**Density of states near the Fermi level, density and mean nearest-neighbour distance of crystals that contain sulfur**

Calculations with PBE in SIESTA were carried out for 13 crystals that contain sulfur, and the resulting density of states near the Fermi level, density and mean nearest-neighbour distance are collected in the table.

```
crystal    structure  DOS within 0.2 eV of the Fermi level (states/eV per atom)  density (g/cm³)  mean nearest-neighbour distance (Å)
CuS         wurtzite                                                        0.8            4.437                                2.262
Pb2AsPS6        C2/m                                                        0.5            5.399                                2.481
HfWS8           P422                                                        0.3            5.303                                2.293
LaS        rock salt                                                        0.6            5.509                                2.954
Ti4TeS3        P-6m2                                                        0.7            5.200                                2.530
CdNiS2           R3m                                                        0.7            4.676                                2.324
Sr2CuWS6       Fm-3m                                                        0.5            4.637                                2.585
Ni3S2            R32                                                        0.4            5.879                                2.258
Y2PTe2S        P-3m1                                                        1.0            5.491                                2.827
Na6CS          P-6m2                                                        0.2            1.716                                2.677
Sr2PtS2O2     I4/mmm                                                        0.7            5.965                                2.378
Y2SbTe2S       P-3m1                                                        0.5            5.726                                2.990
TaSbS5          I4mm                                                        0.4            3.149                                2.376
```

No consistent tendency linking mean nearest-neighbour distance to density can be made out from these data. In terms of mean nearest-neighbour distance, Y2SbTe2S comes out on top with 2.990 Å, and Ni3S2 at the bottom with 2.258 Å. The densities should be read as slightly low, since PBE usually gives volumes a little larger than measured. These results say nothing about whether all the crystals can be produced. Some of them are purely hypothetical.